# Calculated values for crystals of space group P31m, formation energy, density, mean nearest-neighbour distance and band gap

Using PBE in VASP, we computed the formation energy, density, mean nearest-neighbour distance and band gap of 14 crystals of space group P31m. The table summarizes what came out. As a rule, PBE underestimates band gaps compared with measurement.

```
crystal        formation energy (eV/atom)  density (g/cm³)  mean nearest-neighbour distance (Å)  band gap (eV)
Na2SO                             -1.0164            2.170                                2.056           1.06
Si5C                               0.1709            2.551                                2.102           0.00
B6AsP2N3                          -0.1051            3.675                                1.711           0.47
Mg3Cd3TeS5                        -0.9543            3.711                                2.534           1.65
Li3Sc2AlAs3I3                     -0.9282            4.103                                2.658           1.12
TaNb2Si9C12                       -0.0447            4.597                                1.926           0.00
Ga6Sb3As2P                        -0.2070            5.073                                2.503           0.00
HfV2Si3C6                          0.0011            5.161                                1.934           0.00
AlGa2In3Sb6                       -0.1125            5.167                                2.744           0.00
Ga6PN5                            -0.3557            5.514                                2.006           1.17
GePb6C5                            1.3004            9.021                                2.358           0.00
Lu2YBi3O9                         -2.3378            9.258                                2.303           2.11
TaVN2                             -1.0778           10.257                                2.020           0.00
PdReAs                             0.3603           13.140                                2.456           0.00
```

In this table, density and mean nearest-neighbour distance show no clear relation to each other. Although the density of HfV2Si3C6 (5.161 g/cm³) almost matches that of AlGa2In3Sb6 (5.167 g/cm³), the mean nearest-neighbour distance does not: 1.934 Å against 2.744 Å. Of the crystals listed, AlGa2In3Sb6 has the largest mean nearest-neighbour distance (2.744 Å) and B6AsP2N3 has the smallest mean nearest-neighbour distance (1.711 Å).